**Volume per atom, net spin moment per atom outside the frozen 4f shells and formation energy computed for crystals that contain praseodymium**

The table lists volume per atom, net spin moment per atom outside the frozen 4f shells and formation energy for 11 crystals that contain praseodymium, calculated with PBE in VASP. Mean atomic masses follow from the formulas, not from the calculations. Volumes from PBE tend to be slightly too large, which makes the densities slightly too low.

| crystal | structure | volume per atom (Å³) | mean atomic mass (u) | net moment per atom, without frozen 4f (μB) | formation energy (eV/atom) |
|---|---|---|---|---|---|
| PrFe6Ge6 | Cmcm | 14.61 | 70 | 0.9 | -0.23 |
| Pr12Mn5Bi | Immm | 29.21 | 121 | 0.5 | 0.06 |
| PrNi6Ge6 | P6/mmm | 14.43 | 71 | 0.0 | -0.34 |
| Pr4CdNi | F-43m | 28.89 | 122 | 0.0 | -0.24 |
| Pr2Co3Ge5 | Ibam | 17.35 | 82 | 0.1 | -0.57 |
| PrSm2Ni20P6 | Fm-3m | 12.71 | 62 | 0.0 | -0.53 |
| PrMnSn4 | P2/m | 25.81 | 112 | 0.0 | -0.27 |
| BaPr2CoS5 | I4/mcm | 23.51 | 71 | 0.0 | -1.95 |
| PrCr4C4 | P4_2/n | 10.62 | 44 | 0.0 | 0.02 |
| PrErCo2Si4 | Immm | 16.91 | 67 | 0.0 | -0.62 |
| PrNiGe3 | Cmmm | 19.27 | 83 | 0.0 | -0.59 |

Where the volume per atom is larger, the mean atomic mass is mostly higher as well. PrErCo2Si4 is an exception: its volume per atom is larger than that of PrNi6Ge6 (16.91 Å³ against 14.43 Å³), yet its mean atomic mass is lower (67 u against 71 u). The volume per atom is largest for Pr12Mn5Bi (29.21 Å³) and smallest for PrCr4C4 (10.62 Å³).